Calculated distance to the site's neighbours and change in volume per atom for point defects in crystals that contain sulfur

The table below lists the distance to the site's neighbours and change in volume per atom of 8 point defects in crystals that contain sulfur, calculated with rSCAN in VASP 6.6.1.

```
crystal,crystal structure,defect,mean distance to neighbours (Å),change in volume (%)
Mg2ZnCdS4,R-3m,25% Cl,3.03,14.93
ZnS,zinc blende,12.5% Br,2.80,4.53
Li2S,antifluorite,"Cd-doped, cell of 48 atoms",2.72,2.95
TaInS2,P-6m2,"Br-doped, cell of 36 atoms",2.63,1.57
Ni3Pb2S2,R-3m,"Sb-doped, −1.5% biaxial strain in the (0001) plane, cell of 28 atoms",2.62,-1.03
Li4SeS,R-3m,25% As,2.59,2.78
Cd3HgTe3S,P3m1,16.7% P,2.58,-4.13
CdS,R3m,14.3% N,2.36,-5.08
```

The distance to the site's neighbours ranges from 2.36 Å for CdS with 14.3% N to 3.03 Å for Mg2ZnCdS4 with 25% Cl. As a rule, though not without exceptions, a larger change in volume per atom is accompanied by a larger distance to the site's neighbours. Against this tendency, Li4SeS with 25% As has a larger change in volume per atom than Br-doped TaInS2 (2.78 % and 1.57 %) but a smaller distance to the site's neighbours (2.59 Å and 2.63 Å).